Below are the transverse speed of sound and Poisson's ratio of 17 crystals of space group Pmmm. All values were calculated at the MACE-MPA-0 level with MACE 0.3.16.

\begin{tabular}{lrr}
\hline
crystal & transverse speed of sound (km/s) & Poisson's ratio \\
\hline
Co3Cu2Ru & 2.856 & 0.3261 \\
Zr2HfSiO8 & 3.280 & 0.3601 \\
NiIr3Si8 & 2.104 & 0.4080 \\
HfTaSi2 & 2.281 & 0.3325 \\
Al6Cu5Ir & 2.238 & 0.3824 \\
AlFePdRh & 2.273 & 0.3883 \\
CoAgRu2 & 2.500 & 0.3310 \\
NiPd3Si8 & 1.897 & 0.4330 \\
ScTaGa2 & 2.613 & 0.2886 \\
MnFeNiCu & 3.087 & 0.2830 \\
Hf3VN4 & 3.180 & 0.2971 \\
ZrHf3N4 & 3.261 & 0.2968 \\
ScVGa2 & 2.884 & 0.2690 \\
ScNbGa2 & 2.926 & 0.2868 \\
MnNiPdPt & 2.434 & 0.3149 \\
ZrHfTi2N4 & 4.053 & 0.2846 \\
SiGeSnPbO8 & 3.512 & 0.2991 \\
\hline
\end{tabular}

The transverse speed of sound ranges from 1.897 km/s for NiPd3Si8 to 4.053 km/s for ZrHfTi2N4. There is a general tendency for the Poisson's ratio to be lower in crystals whose transverse speed of sound is higher, with some departures. An exception is Zr2HfSiO8: its transverse speed of sound (3.280 km/s) is higher than that of ScTaGa2 (2.613 km/s), yet its Poisson's ratio (0.3601) is higher than that of ScTaGa2 (0.2886). SiGeSnPbO8 and ScVGa2 do not follow the tendency either. For SiGeSnPbO8 the transverse speed of sound is higher (3.512 km/s, as opposed to 2.884 km/s for ScVGa2), whereas its Poisson's ratio is higher, 0.2991 compared with 0.2690. For the 3 crystals that contain zirconium, the transverse speed of sound averages 3.531 km/s. The remaining crystals average 2.627 km/s. Going down the group in the series ScVGa2 2.884 km/s, ScNbGa2 2.926 km/s, ScTaGa2 2.613 km/s, the transverse speed of sound does not change in one direction.